For 9 point defects in crystals that contain oxygen we have calculated the maximum gap near the Fermi level and maximum atomic spin moment with HSE06@PBE, using GPAW, and the results are collected in the following table. The crystal structures used here had been relaxed beforehand with r2SCAN.

| crystal | crystal structure | defect | max. gap near the Fermi level (eV) | max. spin moment of an atom (μB) |
|---|---|---|---|---|
| SiO2 | P4_12_12 | Si vacancy, cell of 23 atoms | 3.7 | 0.570 |
| LaYTa2O8 | C2 | Ta vacancy (site 1 of 2), cell of 23 atoms | 3.4 | 0.271 |
| YTaO4 | P2/c | Y vacancy, cell of 23 atoms | 3.4 | 0.324 |
| ZrHfO4 | P-4m2 | Zr vacancy, cell of 23 atoms | 2.9 | 0.435 |
| Y2TaNbO8 | P2 | 6.25% N | 2.7 | 0.251 |
| Cd2SiGeO6 | R3 | Cd-on-Ge antisite, cell of 40 atoms | 2.1 | 0.204 |
| ZrO2 | P4_2/nmc | P-doped, cell of 24 atoms | 1.9 | 0.223 |
| Cs4AgAu3O4 | Fmm2 | Pb-doped, cell of 36 atoms | 1.7 | 0.142 |
| Tl2O | – | 11.1% N, sheet | 0.9 | 0.221 |

In most cases, a crystal with a larger maximum atomic spin moment also has a larger maximum gap near the Fermi level, though this should be read as a tendency rather than a strict rule. The Zr vacancy in ZrHfO4 is one case that doesn't fit. Its maximum atomic spin moment of 0.435 μB is larger than the 0.271 μB of the Ta vacancy in LaYTa2O8. Its maximum gap near the Fermi level of 2.9 eV is smaller than the 3.4 eV of the Ta vacancy in LaYTa2O8.

Of the crystals in the table, the Si vacancy in SiO2 has the largest maximum gap near the Fermi level, 3.7 eV, and Tl2O with 11.1% N the smallest, 0.9 eV. Averaging over the 3 crystals that contain tantalum, we obtain a maximum gap near the Fermi level of 3.2 eV, whereas the rest of the table gives 2.2 eV.